Table of densities of states near the Fermi level for crystals that contain silver

For 7 crystals that contain silver, the densities of states near the Fermi level were calculated with WC+SOC, using FLEUR MaX-R8.1, and are given in the following table. The structures used here are those obtained earlier by relaxation with PBE. No calculation enters the mean atomic mass, which is given by the formula of each crystal.

```
crystal	structure	DOS within 0.2 eV of the Fermi level (states/eV per atom)	mean atomic mass (u)
LiAg	CsCl type	0.3	57.41
MgAg	CsCl type	0.3	66.09
La2MgCdAg4	P4/mmm	1.0	105.75
CaLa2CdAg4	P4/mmm	0.8	107.72
LaAg	CsCl type	1.1	123.39
La2TlCdAg4	P4/mmm	0.7	128.26
AgHg	CsCl type	0.3	154.23
```

Of the crystals listed, 4 contain lanthanum. Their mean density of states near the Fermi level is 0.9 states/eV per atom, while that of the others is 0.3 states/eV per atom. Within this table, the mean atomic mass and the density of states near the Fermi level show no clear relation.